### Crystals of space group P-6m2: elastic constant C44 and Poisson's ratio

I ran SevenNet-l3i5+D3(BJ) calculations in SevenNet for 15 crystals of space group P-6m2. The table gives their elastic constant C44 and Poisson's ratio.

| crystal | C44 (GPa) | Poisson's ratio |
|---|---|---|
| AlB5As6 | 4.5 | 0.2992 |
| YBe2N2Cl | 36.7 | 0.3330 |
| Ga2InCuO4 | 20.3 | 0.3149 |
| YSc2AlO6 | 66.8 | 0.3559 |
| In2SeS | 7.6 | 0.3335 |
| YAlN2 | 94.1 | 0.3617 |
| KCdHCO3 | 13.3 | 0.3752 |
| GaInS2 | 5.7 | 0.3381 |
| KCdCClO3 | 13.1 | 0.3389 |
| ScBe2N2Cl | 47.5 | 0.3050 |
| AlGaIn2O6 | 97.8 | 0.3096 |
| Sc2AlInO6 | 79.4 | 0.3349 |
| Be2InN2Cl | 34.3 | 0.3262 |
| GaInTe2 | 6.9 | 0.3249 |
| GaInSe2 | 6.7 | 0.3289 |

Knowing the elastic constant C44 of a crystal here tells you little about its Poisson's ratio. The highest Poisson's ratio belongs to KCdHCO3, with 0.3752. The lowest belongs to AlB5As6, with 0.2992. The mean Poisson's ratio is 0.3502 for the 3 crystals that contain yttrium. It is 0.3274 for all others.